### Crystals with the hcp structure, calculated volume per atom and density

All values in this table were calculated with BLYP, using VASP. It covers the volume per atom and density of 9 crystals with the hcp structure.

| crystal | volume per atom (Å³) | density (g/cm³) |
|---|---|---|
| Ni | 11.44 | 8.52 |
| Cr | 12.32 | 7.01 |
| Re | 15.52 | 19.92 |
| Au | 19.57 | 16.71 |
| Zr | 24.19 | 6.26 |
| Y | 33.74 | 4.38 |
| Na | 37.47 | 1.02 |
| La | 40.60 | 5.68 |
| K | 76.18 | 0.85 |

The highest density in the table belonged to Re, at 19.92 g/cm³, and the lowest to K, at 0.85 g/cm³. In most cases, the crystals with the higher density showed the smaller volume per atom. Re and Ni went against this trend. Re had the higher density of the two (19.92 g/cm³ against 8.52 g/cm³), yet its volume per atom was larger: 15.52 Å³ against 11.44 Å³. Although Re had more volume per atom than Ni, it was denser. The mean atomic mass explained this: 186.2 u for Re and 58.7 u for Ni. As density is mean atomic mass over volume per atom, the mass difference was the reason.

BLYP usually gave volumes slightly larger than measured, and therefore densities slightly too low.